For 8 niobium vacancies, the defect formation energy and outward shift of the neighbours were calculated with PET-OMat-S, using UPET, and are listed in the table.

| crystal | crystal structure | defect | defect formation energy (eV) | mean outward shift of neighbours (Å) |
|---|---|---|---|---|
| Nb2PdSe3S3 | – | Nb vacancy (next to 4 S and 3 Se), sheet, cell of 26 atoms | 5.074 | 0.040 |
| NbC | zinc blende | Nb vacancy, cell of 31 atoms | 4.201 | 0.162 |
| Nb2VSi6 | C222 | Nb vacancy, cell of 35 atoms | 3.876 | -0.087 |
| Ta2NbC3 | P-3m1 | Nb vacancy, cell of 23 atoms | 3.755 | 0.017 |
| Ta3Nb2VN6 | P3 | Nb vacancy (6-fold site), cell of 35 atoms | 3.399 | 0.044 |
| TiNbB4 | P6/mmm | Nb vacancy, cell of 53 atoms | 2.874 | -0.039 |
| TaNb3N4 | Pmm2 | Nb vacancy (site 3 of 3), cell of 31 atoms | 1.323 | 0.065 |
| ZrTiNbN3 | I4mm | Nb vacancy, cell of 29 atoms | 0.570 | 0.042 |

The outward shift of the neighbours ranges from -0.087 Å for the Nb vacancy in Nb2VSi6 to 0.162 Å for the Nb vacancy in NbC. No clear trend links the outward shift of the neighbours to the defect formation energy in the data shown.

Each defect is neutral, and its energy is computed for atoms exchanged with the pure elements.